Crystals of three elements: density of states near the Fermi level and Fermi velocity

This record gives calculated density of states near the Fermi level and Fermi velocity for 10 crystals of three elements. The calculations were run in CP2K with PBE.

```
crystal                DOS within 0.2 eV of the Fermi level (states/eV per atom)  mean Fermi velocity (×10⁵ m/s)
LuNbTe2 (P-3m1)                                                            0.495                             3.0
ZrTiC (R3m)                                                                0.563                             3.2
TaNbC (P3m1)                                                               0.293                             3.6
SiSn2C (R3m)                                                               0.198                             3.9
TiWSi2 (R-3m)                                                              0.558                             4.0
Mn2TeS (R-3m)                                                              0.527                             4.1
CrMoC2 (P4/mmm)                                                            0.416                             4.2
Ni2AgSn (Heusler)                                                          0.615                             5.8
B2SbN (P-4m2)                                                              0.341                             6.5
MgPtSb (half-Heusler)                                                      0.427                             7.7
```

Across these crystals, the density of states near the Fermi level gave no useful indication of the Fermi velocity. The mean Fermi velocity was 3.7 ×10⁵ m/s among the 4 crystals that contain carbon and 5.2 ×10⁵ m/s among the rest. The upper end of the Fermi velocity range was 7.7 ×10⁵ m/s, for MgPtSb. The lower end was 3.0 ×10⁵ m/s, for LuNbTe2.